This entry collects lattice parameter a and band gap of 11 crystals with the fluorite structure, each obtained with PW91 in GPAW 26.7.0. Band gaps calculated with PW91 are usually smaller than measured ones.

| crystal | a (Å) | band gap (eV) |
|---|---|---|
| CaF2 | 5.4997 | 7.21 |
| BaF2 | 6.2535 | 6.74 |
| MgF2 | 4.9867 | 6.26 |
| HfO2 | 5.0895 | 3.76 |
| TiO2 | 4.8300 | 1.13 |
| HgF2 | 5.6341 | 1.08 |
| CoSi2 | 5.3730 | 0.00 |
| NiSi2 | 5.4554 | 0.00 |
| RuSi2 | 5.6930 | 0.00 |
| SnO2 | 5.1235 | 0.00 |
| LaH2 | 5.6523 | 0.00 |

- No clear link between lattice parameter a and band gap appears among these crystals.
- The lattice parameter a ranges from 4.8300 Å for TiO2 to 6.2535 Å for BaF2.
- A close lattice parameter a, 5.0895 Å against 5.1235 Å, does not give HfO2 and SnO2 a close band gap, which is 3.76 eV against 0.00 eV.